**Calculated electronic permittivity, density, effective hole mass and volume per atom across crystals that contain caesium**

Covered here: 7 crystals that contain caesium, each with its electronic permittivity, density, effective hole mass and volume per atom as calculated by PBEsol in Quantum ESPRESSO.

```
crystal            structure  electronic relative permittivity  density (g/cm³)  hole mass (mₑ)  volume per atom (Å³)
CsSrH3      cubic perovskite                             3.445            3.362            0.78                  22.1
CsO                     Immm                             3.280            4.913            1.47                  25.2
CsH                CsCl type                             3.947            4.311            0.40                  25.8
CsF                rock salt                             2.425            4.804            1.80                  26.3
Cs2TiAg2S4          P4_2/mcm                             5.176            4.570            0.58                  26.6
CsCu2I3                 Cmcm                             4.704            5.333            0.89                  33.3
CsRb2I3                P-3m1                             3.416            4.423            0.84                  42.8
```

As a rule, though not always, the entries with a higher electronic permittivity show a smaller effective hole mass. For CsCu2I3 (electronic permittivity 4.704, effective hole mass 0.89 mₑ) and CsSrH3 (electronic permittivity 3.445, effective hole mass 0.78 mₑ), the tendency fails: the higher electronic permittivity belongs to CsCu2I3, yet its effective hole mass is larger. Values of effective hole mass range from 0.40 mₑ for CsH up to 1.80 mₑ for CsF.